For this part of the report we calculated the minimum direct gap and density of 11 crystals of two elements using PBE in the unnamed plane-wave code, and the results are collected in the table. The mean atomic mass column is simply worked out from each formula.

| crystal | minimum direct gap (eV) | mean atomic mass (u) | density (g/cm³) |
|---|---|---|---|
| BaS (CsCl type) | 1.65 | 84.70 | 4.96 |
| MgO (zinc blende) | 3.48 | 20.15 | 2.73 |
| CoSb3 (Im-3) | 0.15 | 106.05 | 7.44 |
| Si7Sn (Cm) | 0.56 | 39.41 | 2.96 |
| TiS2 (Pca2_1) | 0.52 | 37.33 | 3.54 |
| MoSn2 (P6_422) | 0.31 | 111.12 | 9.27 |
| PbBr2 (rutile) | 2.77 | 122.34 | 5.12 |
| Sc2O3 (Ia-3) | 3.87 | 27.58 | 3.78 |
| GeO2 (rutile) | 1.23 | 34.88 | 5.94 |
| CsBi (P2_1/c) | 0.31 | 170.94 | 5.37 |
| CdSe (P6_3mc) | 0.50 | 95.69 | 5.34 |

The minimum direct gap ranges from 0.15 eV for CoSb3 up to 3.87 eV for Sc2O3. Most of the time, the crystals whose minimum direct gap is larger are the ones whose density is lower. One case that goes against this is PbBr2 compared with Si7Sn. With a minimum direct gap of 2.77 eV against 0.56 eV, PbBr2 has the larger minimum direct gap, but its density of 5.12 g/cm³ is higher than the 2.96 g/cm³ of Si7Sn. On average, the minimum direct gap is 2.86 eV for the 3 crystals that contain oxygen and 0.85 eV for the rest.